The table lists the density of states near the Fermi level and maximum atomic spin moment of 10 crystals that contain cobalt, which we calculate with PBEsol in GPAW. We first relax all structures with PBE and then run the calculations on them. Unlike the other columns, the mean atomic mass results from the formula alone.

| crystal | structure | DOS within 0.2 eV of the Fermi level (states/eV per atom) | mean atomic mass (u) | max. spin moment of an atom (μB) |
|---|---|---|---|---|
| Fe4Co | R-3m | 0.6 | 56.5 | 2.6 |
| CoGe2TeO6 | Fm-3m | 0.6 | 42.8 | 2.5 |
| Al3Co2Cu3 | P-6m2 | 0.7 | 48.7 | 0.0 |
| Fe3CoNi2 | P4/mmm | 0.9 | 57.3 | 2.6 |
| Mn2FeCo | P4mm | 1.0 | 56.2 | 2.6 |
| MnFeCo3Pt3 | P4mm | 1.0 | 109.1 | 3.3 |
| MnCo4Ni3 | P-4m2 | 1.1 | 58.3 | 2.9 |
| Mn3Co3Ge2 | Amm2 | 1.1 | 60.9 | 1.8 |
| In2Co3 | R-3m | 1.2 | 81.3 | 1.3 |
| Co7Ru | Cmm2 | 1.2 | 64.2 | 1.7 |

In this table the maximum atomic spin moment and the density of states near the Fermi level show no clear relation. The maximum atomic spin moment spans from 0.0 μB for Al3Co2Cu3 to 3.3 μB for MnFeCo3Pt3. Grouping the 4 crystals that contain iron gives a mean maximum atomic spin moment of 2.8 μB. Outside this group the mean is 1.7 μB.